For 8 crystals of space group P4/mmm that contain oxygen, the maximum zone-centre phonon frequency without LO shift and elastic constant C11 were computed at the PET-OMat-S level with UPET 0.3.1. The table gives the results. Mean atomic masses are taken from the formulas and do not depend on the calculations.

\begin{tabular}{lrrr}
\hline
crystal & max. phonon at Γ, no LO shift (cm⁻¹) & C11 (GPa) & mean atomic mass (u) \\
\hline
W2TeO9 & 951.1 & 567 & 53 \\
KScTi2O6 & 813.8 & 270 & 28 \\
Sr2HfMnO6 & 700.4 & 288 & 50 \\
Ba2NbInO6 & 693.5 & 257 & 58 \\
Ba2TaMnO6 & 668.8 & 289 & 61 \\
Ba2NbFeO6 & 658.9 & 273 & 52 \\
KGdCr2O6 & 603.2 & 182 & 40 \\
SrCoCO2 & 437.2 & 191 & 38 \\
\hline
\end{tabular}

Of all entries, W2TeO9 has the highest elastic constant C11, 567 GPa, and KGdCr2O6 the lowest, 182 GPa. In most pairs of crystals, the one with the higher maximum zone-centre phonon frequency without LO shift also has the higher elastic constant C11. An exception appears between KScTi2O6 (maximum zone-centre phonon frequency without LO shift 813.8 cm⁻¹, elastic constant C11 270 GPa) and Ba2TaMnO6 (maximum zone-centre phonon frequency without LO shift 668.8 cm⁻¹, elastic constant C11 289 GPa). The maximum zone-centre phonon frequency without LO shift is higher for KScTi2O6, but its elastic constant C11 is lower. The comparison of Ba2NbInO6 with Ba2NbFeO6 gives one more exception. With 693.5 cm⁻¹, the maximum zone-centre phonon frequency without LO shift of Ba2NbInO6 is higher than the 658.9 cm⁻¹ of Ba2NbFeO6, but the elastic constant C11 of Ba2NbInO6 is lower, 257 GPa against 273 GPa.